Calculated work function, mean nearest-neighbour distance, surface energy and band gap for films that contain cadmium

For 9 films that contain cadmium we calculated the work function, mean nearest-neighbour distance, surface energy and band gap with r2SCAN in VASP, and the results are gathered in the table below.

```
crystal,crystal structure,film,work function (eV),mean nearest-neighbour distance (Å),surface energy (J/m²),band gap (eV)
CdO(110),rock salt,5.0 Å,4.87,2.311,1.6,0.000
SrCd(110),CsCl type,14.0 Å,2.88,3.426,0.6,0.000
Cd3Se2S(001),Immm,5.9 Å,5.08,2.736,0.7,0.000
CdAg(110),CsCl type,4.7 Å,4.09,2.901,0.7,0.000
CdPt3(111),Cu3Au type,6.9 Å,5.05,2.789,1.4,0.000
MgZnCdO3(100),P2_1/m,5.5 Å,4.02,2.012,1.9,0.000
MgCd3O4(010),Amm2,4.3 Å,5.34,2.046,2.3,0.000
Cd3Ni(111),Cu3Au type,4.7 Å,4.15,2.704,0.7,0.000
CdIr4(10-11),R-3m,9.5 Å,4.84,2.651,2.2,0.000
```

The largest mean nearest-neighbour distance in the table belongs to SrCd(110) (3.426 Å), and the smallest to MgZnCdO3(100) (2.012 Å). The surface energy and the mean nearest-neighbour distance broadly move in opposite directions here, with a higher surface energy typically paired with a smaller mean nearest-neighbour distance. CdPt3(111) and Cd3Ni(111) break the pattern: CdPt3(111) has the higher surface energy of the two (1.4 J/m² versus 0.7 J/m²), and still its mean nearest-neighbour distance (2.789 Å) is larger than that of Cd3Ni(111) (2.704 Å).